## Crystals of two elements: densities of states near the Fermi level

This brief covers 9 crystals of two elements. Their densities of states near the Fermi level, as listed in the table, were calculated with WC in PySCF. Prior to these calculations, all structures were relaxed using r2SCAN. The mean atomic mass is not a calculated result but follows directly from the chemical formula.

\begin{tabular}{lrrr}
\hline
crystal & structure & DOS within 0.2 eV of the Fermi level (states/eV per atom) & mean atomic mass (u) \\
\hline
Ti2N & rutile & 0.49 & 36.6 \\
MoP2 & Cmc2\_1 & 0.17 & 52.6 \\
MoP2 & C2/m & 0.24 & 52.6 \\
TiCu & P4/nmm & 0.61 & 55.7 \\
BaSi2 & CdI2 type & 0.27 & 64.5 \\
OsB2 & Pmmn & 0.21 & 70.6 \\
PtGe2 & Pnnm & 0.37 & 113.4 \\
TiAu & P4/nmm & 0.53 & 122.4 \\
In4Au & Ccce & 0.39 & 131.2 \\
\hline
\end{tabular}

For these crystals, density of states near the Fermi level and mean atomic mass vary largely independently of one another. The density of states near the Fermi level ranges from 0.17 states/eV per atom for MoP2 (Cmc2_1) to 0.61 states/eV per atom for TiCu.